Calculations with r2SCAN in VASP were carried out for 11 crystals that contain nickel, and the resulting net spin moments per atom are tabulated below. The calculations were performed on structures previously relaxed with PBE. Unlike the other columns, the mean atomic mass is obtained from the formula alone and was not calculated.

| crystal | structure | mean atomic mass (u) | net moment per atom (μB) |
|---|---|---|---|
| MnFe2Ni | Pmmm | 56.33 | 2.4 |
| Fe5Ni3Pt2 | R-3m | 84.55 | 1.9 |
| Fe3Ni3Pt | R3m | 76.96 | 1.6 |
| MnFeNi4Pd2 | P-4m2 | 69.80 | 1.3 |
| CoNiPd2 | P-6m2 | 82.62 | 0.9 |
| MnFeNi2P2 | Pmn2_1 | 48.35 | 0.8 |
| MgMnNi4Sn2 | P4/mmm | 68.93 | 0.5 |
| Al4Co2NiPt | Amm2 | 59.95 | 0.3 |
| CaNi2O4 | I4_1/a | 31.64 | 0.3 |
| ZrNiF6 | Fm-3m | 32.99 | 0.2 |
| Mn3NiN | P-4m2 | 47.50 | 0.0 |

A tendency can be seen in the table: where the net spin moment per atom is larger, the mean atomic mass is usually higher too. The trend does not hold for MnFe2Ni and CoNiPd2: although MnFe2Ni has the larger net spin moment per atom of the two (2.4 μB against 0.9 μB), its mean atomic mass of 56.33 u is lower than the 82.62 u of CoNiPd2. Another case of this kind is found when MnFeNi2P2 is compared with Al4Co2NiPt. The larger net spin moment per atom belongs to MnFeNi2P2 (0.8 μB versus 0.3 μB), but a mean atomic mass of 48.35 u is obtained for it, which is lower than the 59.95 u of Al4Co2NiPt. The table may be divided into the 5 crystals that contain iron and the others. The mean net spin moment per atom is 1.6 μB in the first group and 0.4 μB in the second. At one end of the range lies MnFe2Ni, whose net spin moment per atom of 2.4 μB is the largest in the table. At the other end lies Mn3NiN, with 0.0 μB.